The table holds calculated volume per atom and band gap. It covers 6 crystals that contain barium. The method is PBEsol, and the program is the unnamed code. The band gaps here come from PBEsol. They are usually smaller than measured gaps.

```
crystal            volume per atom (Å³)  band gap (eV)
BaS (Imm2)                        41.73            2.6
BaBe (WC type)                    34.26            0.0
BaAg2As2 (I4/mmm)                 22.53            0.0
BaMg2N2 (I4/mcm)                  17.47            1.3
BaF2 (Pnma)                       17.46            7.1
BaH2 (P-3m1)                      13.96            0.0
```

The band gap does not follow the volume per atom in any clear way here.